Results: volume per atom, Poisson's ratio and longitudinal speed of sound of crystals with the rock-salt structure

The table below lists the volume per atom, Poisson's ratio and longitudinal speed of sound of 10 crystals with the rock-salt structure, as calculated with WC in SIESTA 5.4.2.

\begin{tabular}{lrrr}
\hline
crystal & volume per atom (Å³) & Poisson's ratio & longitudinal speed of sound (km/s) \\
\hline
MgO & 9.6 & 0.17 & 9.4 \\
NaH & 13.9 & 0.17 & 6.0 \\
CsH & 30.7 & 0.19 & 2.4 \\
HfC & 12.3 & 0.20 & 6.3 \\
KH & 22.2 & 0.20 & 4.4 \\
ZrC & 12.8 & 0.21 & 8.3 \\
TiC & 10.0 & 0.21 & 10.2 \\
PbTe & 33.8 & 0.26 & 3.2 \\
ScS & 17.1 & 0.27 & 7.2 \\
CdSe & 22.2 & 0.32 & 4.1 \\
\hline
\end{tabular}

The volumes per atom range from 9.6 Å³ for MgO to 33.8 Å³ for PbTe. When the crystals are compared in pairs, the one with the higher longitudinal speed of sound usually has the smaller volume per atom. This does not hold for ZrC compared with HfC. With a higher longitudinal speed of sound, 8.3 km/s versus 6.3 km/s, ZrC nonetheless has a larger volume per atom, 12.8 Å³ versus 12.3 Å³. In TiC 10.0 Å³, ZrC 12.8 Å³, HfC 12.3 Å³, where one element is exchanged for successive members of the same group, the volume per atom follows no consistent direction.